Below are 12 point defects in crystals that contain phosphorus. For each, the maximum shift of a host atom and outward shift of the neighbours are given. The values come from PBEsol calculations in VASP 6.6.1.

```
crystal,crystal structure,defect,max. shift of a host atom (Å),mean outward shift of neighbours (Å)
Al4In2As3P3,Cm,"P-on-Al antisite (site 3 of 4), cell of 36 atoms",0.086,0.0
Ga3As2P,P3m1,"P-on-Ga antisite (site 2 of 6), cell of 36 atoms",0.084,0.1
AlInAsP,R3m,"Al-on-As antisite (next to 3 Al and 1 In), cell of 32 atoms",0.106,0.1
Al3GaP4,Amm2,"P vacancy (next to 4 Al), cell of 31 atoms",0.338,-0.2
Al2PN,R-3m,"N vacancy, cell of 27 atoms",0.118,0.0
AlGa4As4P,R3m,"P-on-As antisite (site 4 of 4), cell of 30 atoms",0.067,-0.1
In5Sb2As2P,Cm,"Sb-on-As antisite (site 2 of 2), cell of 30 atoms",0.153,0.1
BaZn2P2,I4/mmm,"Zn vacancy, cell of 24 atoms",0.157,0.1
In4SbAs2P,Pm,"Sb-on-In antisite (next to 1 As, 1 P and 2 Sb), cell of 32 atoms",0.236,0.1
Al2GaInP4,P3m1,"In-on-P antisite (next to 3 Ga and 1 In), cell of 32 atoms",0.248,0.2
Ga5InAs4P2,Pm,"Ga vacancy (site 3 of 5), cell of 23 atoms",0.296,-0.2
Al5As4P,R3m,"As-on-Al antisite (site 3 of 5), cell of 40 atoms",0.145,0.1
```

The largest maximum shift of a host atom belongs to the P vacancy in Al3GaP4, at 0.338 Å. The smallest maximum shift of a host atom belongs to the P-on-As antisite in AlGa4As4P, at 0.067 Å. In this table the outward shift of the neighbours and the maximum shift of a host atom show no clear relation.